Here are surface energy and mean nearest-neighbour distance for 9 films that contain tellurium. None of these are measured. They were calculated with SevenNet-0 in SevenNet 0.13.0.

| crystal | crystal structure | film | surface energy (J/m²) | mean nearest-neighbour distance (Å) |
|---|---|---|---|---|
| Cd5Te4Se(010) | R3m | 4.6 Å | 0.129 | 2.73 |
| Nb4AlTe8(001) | F-43m | 5.6 Å | 0.119 | 2.70 |
| HgZnTe2(110) | I-42d | 13.4 Å | 0.137 | 2.69 |
| Zn2CrTe3(010) | Imm2 | 19.8 Å | 0.149 | 2.66 |
| AlCuTe2(110) | I-42d | 8.6 Å | 0.308 | 2.57 |
| Cu2TeSe(11-20) | P-6m2 | 8.1 Å | 0.035 | 2.53 |
| Zn2TeSe(11-20) | P3m1 | 8.4 Å | 0.182 | 2.49 |
| ReTeS(001) | F-43m | 15.3 Å | 0.251 | 2.48 |
| BeTe(11-20) | wurtzite | 4.0 Å | 0.363 | 2.37 |

Cd5Te4Se(010) has the largest mean nearest-neighbour distance, at 2.73 Å. BeTe(11-20) has the smallest, at 2.37 Å. Sort the crystals by surface energy. The mean nearest-neighbour distance then mostly falls along the list. So a higher surface energy tends to go with a smaller mean nearest-neighbour distance. The tendency does not hold for HgZnTe2(110) and Cu2TeSe(11-20). The surface energy is 0.137 J/m² for HgZnTe2(110) and 0.035 J/m² for Cu2TeSe(11-20). The mean nearest-neighbour distance is 2.69 Å for HgZnTe2(110) and 2.53 Å for Cu2TeSe(11-20), so larger for HgZnTe2(110).